We calculated the lattice parameters a of 7 crystals of space group P3m1 that contain sulfur with r2SCAN+SOC in the unnamed code, and the results are listed below. The mean atomic mass is included for reference and follows from the formula alone.

```
crystal  a (Å)  mean atomic mass (u)
Ca3SiS    4.63                  36.1
CdHgTeS   4.40                 118.2
Hg4SeS3   4.22                 122.2
Cd4SeS3   4.21                  78.1
Cd5HgS6   4.17                  79.6
ZnCd2S3   4.03                  64.4
Zn4SeS3   3.85                  54.6
```

Looking down the lattice parameter a column, the largest value belongs to Ca3SiS (4.63 Å) and the smallest to Zn4SeS3 (3.85 Å). Sorting by lattice parameter a leaves the mean atomic mass scattered without a clear pattern.